## Sheets that contain tellurium and their electron affinity and minimum direct gap

Each row of the table is one of 6 sheets that contain tellurium. The columns give the electron affinity and minimum direct gap from rSCAN calculations. VASP 6.6.1 was used for all of them. These calculations use structures that were relaxed with PBE+D3(BJ).

| crystal | form | electron affinity (eV) | minimum direct gap (eV) |
|---|---|---|---|
| Bi4Te2Se3S | 2 layers | 4.855 | 0.6 |
| Bi2Te2Se | parallel, Te over Se | 4.567 | 0.7 |
| BiSbTe2Se | single layer | 4.315 | 1.3 |
| Bi2Te3 | parallel, Te over Bi | 4.294 | 0.9 |
| CuTeBr | 2 layers | 4.293 | 1.2 |
| Sb2Te3 | 2 layers | 4.223 | 0.5 |

There is no clear tendency linking the electron affinity to the minimum direct gap here.